### Calculated density of states near the Fermi level and distance to the site's neighbours for point defects in crystals that contain bismuth

Calculations with r2SCAN in the unnamed code gave density of states near the Fermi level and distance to the site's neighbours for 9 point defects in crystals that contain bismuth, as tabulated below.

```
crystal     crystal structure                      defect  DOS within 0.4 eV of the Fermi level (states/eV per atom)  mean distance to neighbours (Å)
Th5Bi3               P6_3/mcm                    16.7% Sn                                                        1.1                            3.450
NaScBi2Sb2               Amm2                      10% Pb                                                        0.3                            3.412
Sc2BiP               P6_3/mmc  As-doped, cell of 32 atoms                                                        0.4                            2.829
PdBi2                    C2/m                    12.5% Sn                                                        0.4                            2.808
CoBi3                    Pnma                    8.33% In                                                        0.6                            2.789
Ni3Sn3Bi                   Cm                    16.7% Cu                                                        0.4                            2.734
La2BiO2                I4/mmm   S-doped, cell of 25 atoms                                                        0.2                            2.647
In5Bi2P3                I-4m2                      20% Si                                                        0.1                            2.546
Gd2BiO2                I4/mmm                       10% F                                                        0.1                            2.391
```

Density of states near the Fermi level and distance to the site's neighbours tend to rise together: where density of states near the Fermi level is higher, distance to the site's neighbours is usually larger. CoBi3 with 8.33% In and NaScBi2Sb2 with 10% Pb run against this tendency. CoBi3 with 8.33% In has the higher density of states near the Fermi level, 0.6 states/eV per atom against 0.3 states/eV per atom, yet its distance to the site's neighbours is smaller: 2.789 Å against 3.412 Å.